Calculated density and mean nearest-neighbour distance across crystals that contain selenium

Calculations with PET-OMat-S in UPET supply the density and mean nearest-neighbour distance of the 16 crystals that contain selenium gathered in the following table.

| crystal | structure | density (g/cm³) | mean nearest-neighbour distance (Å) |
|---|---|---|---|
| GeSb2Te2Se2 | I-4m2 | 5.79 | 2.897 |
| MnZnSe2 | P3m1 | 4.66 | 2.507 |
| Mg2MnSe3 | Immm | 4.55 | 2.737 |
| La4SeS3 | Pm-3m | 5.80 | 2.969 |
| Pb5Se4S | Immm | 7.81 | 3.068 |
| Mg6Cd2Se3S5 | P3m1 | 3.16 | 2.508 |
| Pb3SeS2 | C2/m | 7.55 | 3.010 |
| MnSe | rock salt | 5.58 | 2.711 |
| CoCu2SnSe4 | C2 | 5.55 | 2.430 |
| K3SbSe4 | R3c | 3.37 | 2.824 |
| HgPbTeSe | Pmm2 | 6.55 | 2.850 |
| CsYHgSe3 | Cmcm | 5.55 | 2.881 |
| InTlCu2Se2S2 | C2 | 5.76 | 2.414 |
| MgCd2Se2S | Cmc2_1 | 4.42 | 2.551 |
| Zn2Cd2Te2SeS | Pmm2 | 5.23 | 2.560 |
| Na2SeO4 | Fddd | 3.07 | 1.875 |

In general, a higher density goes together with a larger mean nearest-neighbour distance, though not in every case. One exception is InTlCu2Se2S2: its density is higher than that of K3SbSe4 (5.76 g/cm³ against 3.37 g/cm³), yet its mean nearest-neighbour distance, 2.414 Å, is smaller than that of K3SbSe4, 2.824 Å.